Crystals of four elements: density, Debye temperature, mean nearest-neighbour distance and Young's modulus

For 13 crystals of four elements, the density, Debye temperature, mean nearest-neighbour distance and Young's modulus given here were computed with PET-MAD-S 1.6, using UPET 0.3.1.

| crystal | density (g/cm³) | elastic Debye temperature (K) | mean nearest-neighbour distance (Å) | Young's modulus (GPa) |
|---|---|---|---|---|
| Sr2Au3PdGe4 (C222) | 9.2 | 201.2 | 2.731 | 68 |
| Cu3Ag2PdSn2 (Pm) | 9.8 | 227.4 | 2.723 | 78 |
| Al8GaInSb10 (Cm) | 4.5 | 256.3 | 2.678 | 66 |
| Na2LiSc3S6 (P2/m) | 2.9 | 536.5 | 2.552 | 129 |
| AlGaInAs3 (I4mm) | 5.6 | 308.9 | 2.543 | 96 |
| Mg2Zn2TeSe3 (P3m1) | 4.3 | 243.1 | 2.539 | 53 |
| Zn3HgTeSe3 (Cm) | 6.1 | 211.5 | 2.512 | 57 |
| Cu6MoSnS8 (Pm) | 4.7 | 290.4 | 2.276 | 68 |
| NbWAsC (Pmma) | 10.6 | 372.7 | 2.266 | 205 |
| Ti2Nb2CN3 (Cmmm) | 6.7 | 689.4 | 2.145 | 354 |
| Ti2Ta2CN3 (Pmm2) | 10.4 | 587.6 | 2.134 | 389 |
| KNaNiF6 (F-43m) | 3.3 | 273.4 | 1.999 | 32 |
| Hf2TiWO8 (C2/m) | 8.4 | 450.4 | 1.995 | 212 |

The Debye temperature and the Young's modulus move largely in step, and a higher Young's modulus is found mostly among the crystals whose Debye temperature is higher. Compare KNaNiF6 with Sr2Au3PdGe4. The former has the higher Debye temperature, 273.4 K against 201.2 K, but its Young's modulus is lower, 32 GPa against 68 GPa. At 389 GPa, the Young's modulus of Ti2Ta2CN3 is the highest listed, whereas that of KNaNiF6, at 32 GPa, is the lowest. Separating out the 3 crystals that contain titanium gives a mean Young's modulus of 318 GPa for that group and 85 GPa for the remainder.